Poisson's ratio, longitudinal speed of sound, effective hole mass and transverse speed of sound in a set of crystals that contain copper

We list 17 crystals that contain copper in the table below. Each row shows the Poisson's ratio, longitudinal speed of sound, effective hole mass and transverse speed of sound of one crystal. These values were computed with r2SCAN in the unnamed code.

\begin{tabular}{lrrrrr}
\hline
crystal & structure & Poisson's ratio & longitudinal speed of sound (km/s) & hole mass (mₑ) & transverse speed of sound (km/s) \\
\hline
Cu4Br3Cl & P-43m & 0.40 & 3.61 & 0.721 & 1.48 \\
GaCd2CuS4 & I-42m & 0.35 & 4.71 & 0.636 & 2.29 \\
Ga4Cu2P2Se3S & C2 & 0.28 & 5.15 & 0.288 & 2.84 \\
ZnGa2CdCu2S6 & P1 & 0.32 & 5.20 & 0.489 & 2.69 \\
Cu4BrCl3 & P-43m & 0.41 & 3.87 & 0.912 & 1.48 \\
Ga2CuPSeS & C222\_1 & 0.28 & 5.35 & 0.339 & 2.94 \\
InCu7O4 & C2/m & 0.46 & 4.07 & 1.504 & 1.12 \\
Cu3AgSO & R3m & 0.42 & 3.56 & 0.685 & 1.29 \\
Ga2CuPS2 & I-4m2 & 0.28 & 5.79 & 0.406 & 3.19 \\
Al3CuP2Se2 & P-4m2 & 0.29 & 6.10 & 0.669 & 3.31 \\
Ga3CuAs2Se2 & P-4m2 & 0.27 & 4.76 & 0.134 & 2.67 \\
ZnGaCuS3 & Cm & 0.30 & 5.52 & 0.518 & 2.93 \\
CuInS2 & P-4m2 & 0.34 & 4.83 & 0.223 & 2.39 \\
Al3CuP2S2 & P-4m2 & 0.29 & 7.13 & 0.816 & 3.88 \\
Cs2CuAuO2 & C2/m & 0.36 & 2.29 & 0.582 & 1.08 \\
CuBr & zinc blende & 0.39 & 3.51 & 0.640 & 1.47 \\
GaCdCuS3 & Cm & 0.33 & 4.88 & 0.413 & 2.45 \\
\hline
\end{tabular}

No crystal in the table has an effective hole mass above that of InCu7O4, which is 1.504 mₑ. None has an effective hole mass below that of Ga3CuAs2Se2, which is 0.134 mₑ. As a rule, a larger effective hole mass goes with a higher Poisson's ratio in this table.

Compare Al3CuP2S2 with Cs2CuAuO2. The effective hole mass is larger for Al3CuP2S2 (0.816 mₑ against 0.582 mₑ). The Poisson's ratio is lower for Al3CuP2S2 (0.29 against 0.36). This runs against the tendency. The mean effective hole mass is 0.924 mₑ for the 3 crystals that contain oxygen. It is 0.515 mₑ for all other crystals.

These results say nothing about whether each crystal can be made. Some are known only from calculations.